# Calculated lattice parameter c and band gap of crystals of space group Amm2 that contain phosphorus

Here you find 14 crystals of space group Amm2 that contain phosphorus with their lattice parameter c and band gap, each calculated with vdW-DF-cx in SIESTA.

| crystal | c (Å) | band gap (eV) |
|---|---|---|
| In4Sb3P | 12.8493 | 0.000 |
| GaIn3Sb3P | 12.6626 | 0.000 |
| Ga2In2Sb3P | 12.5140 | 0.000 |
| Ga4Sb3P | 12.0506 | 0.000 |
| In4AsP3 | 11.9733 | 0.233 |
| Ga2In2SbP3 | 11.8407 | 0.000 |
| Ga2In2AsP3 | 11.6107 | 0.495 |
| Ga3InAsP3 | 11.3524 | 0.425 |
| Ga4AsP3 | 11.1167 | 1.198 |
| Li4Si2PN3 | 10.7095 | 0.505 |
| Li4SiPCN3 | 9.1961 | 1.153 |
| Li4PC2N3 | 8.8926 | 2.275 |
| HfPN3 | 8.7156 | 0.682 |
| TiPN3 | 8.4914 | 0.513 |

In general, a larger lattice parameter c goes with a smaller band gap in this table. The tendency breaks for Ga4AsP3 and TiPN3. With 11.1167 Å against 8.4914 Å, the lattice parameter c of Ga4AsP3 is larger, yet its band gap (1.198 eV) is larger than that of TiPN3 (0.513 eV).

The results do not show whether all of these crystals can be made. Some are known only from calculations.